**Table of minimum optical phonon frequency, mean nearest-neighbour distance and maximum zone-centre phonon frequency without LO shift, crystals that contain sulfur**

This table covers 15 crystals that contain sulfur. The columns give minimum optical phonon frequency, mean nearest-neighbour distance and maximum zone-centre phonon frequency without LO shift, calculated with PET-MAD-S 1.6 in UPET.

```
crystal     structure  min. optical phonon at Γ (cm⁻¹)  mean nearest-neighbour distance (Å)  max. phonon at Γ, no LO shift (cm⁻¹)
SrCu4CS         P-6m2                          −156.16                                2.093                                   683
ScGeSbS4        I-4m2                          −181.86                                2.614                                   307
In2S3            C2/m                           −59.88                                2.488                                   361
Ti2MoSnS8        C2/m                            63.14                                2.439                                   385
SrPbS3            R3m                          −384.15                                2.871                                   221
CuS          P4_2/mmc                           133.85                                2.280                                   371
TaRe3Te4S4        R3m                            86.92                                2.495                                   391
Mg5TeS4         I-4m2                            60.26                                2.496                                   395
HfZnAu2S4       I-42m                           −51.14                                2.388                                   372
CuInS2           P3m1                            37.67                                2.354                                   345
Zn6Te5S         P-4m2                            39.61                                2.581                                   271
Ge8Te4Se3S       C2/m                          −126.81                                2.850                                   176
LiLaW2S8          I-4                           −98.46                                2.321                                   471
LuAuSeS        I4_1md                           −31.44                                2.694                                   264
Mg4Te3S         P-4m2                            45.31                                2.682                                   329
```

SrPbS3 has the largest mean nearest-neighbour distance in the table, 2.871 Å. The smallest mean nearest-neighbour distance belongs to SrCu4CS, with 2.093 Å. Crystals with a higher maximum zone-centre phonon frequency without LO shift mostly have a smaller mean nearest-neighbour distance. Compare Mg5TeS4 and CuInS2. For Mg5TeS4, the maximum zone-centre phonon frequency without LO shift is 395 cm⁻¹, for CuInS2 it is 345 cm⁻¹. So the maximum zone-centre phonon frequency without LO shift of Mg5TeS4 is higher. But the mean nearest-neighbour distance of Mg5TeS4, 2.496 Å, is larger than that of CuInS2, 2.354 Å.

Phonon frequencies are listed in the table. A negative value marks an imaginary frequency. An imaginary frequency means that the structure is not stable in this form.